Mean nearest-neighbour distance and basal-plane phonon-limited resistivity at 300 K for crystals of space group P4/mmm

I ran r2SCAN calculations in the unnamed plane-wave code for 10 crystals of space group P4/mmm, and the table gives the resulting mean nearest-neighbour distance and basal-plane phonon-limited resistivity at 300 K.

```
crystal   mean nearest-neighbour distance (Å)  basal-plane phonon-limited resistivity at 300 K (μΩ cm)
NbAl5Ni4                                2.513                                                     10.8
TaAl3Ni2                                2.534                                                     13.3
TiAl5Cu                                 2.559                                                     19.1
ZnPd                                    2.638                                                      5.0
Ti3Ru2Mo                                2.672                                                     12.6
Ti2CuAg                                 2.699                                                     28.1
TiMo5                                   2.715                                                      5.5
TiW3                                    2.731                                                      7.0
Nb3In                                   2.873                                                     25.0
LiMg                                    2.971                                                      6.3
```

The mean nearest-neighbour distance ranges from 2.513 Å for NbAl5Ni4 to 2.971 Å for LiMg. I see no clear relation between the mean nearest-neighbour distance and the basal-plane phonon-limited resistivity at 300 K in this table. For Ti2CuAg the mean nearest-neighbour distance is 2.699 Å, and for TiMo5 it is 2.715 Å, so the two are close. Their basal-plane phonon-limited resistivities at 300 K, however, are 28.1 μΩ cm and 5.5 μΩ cm.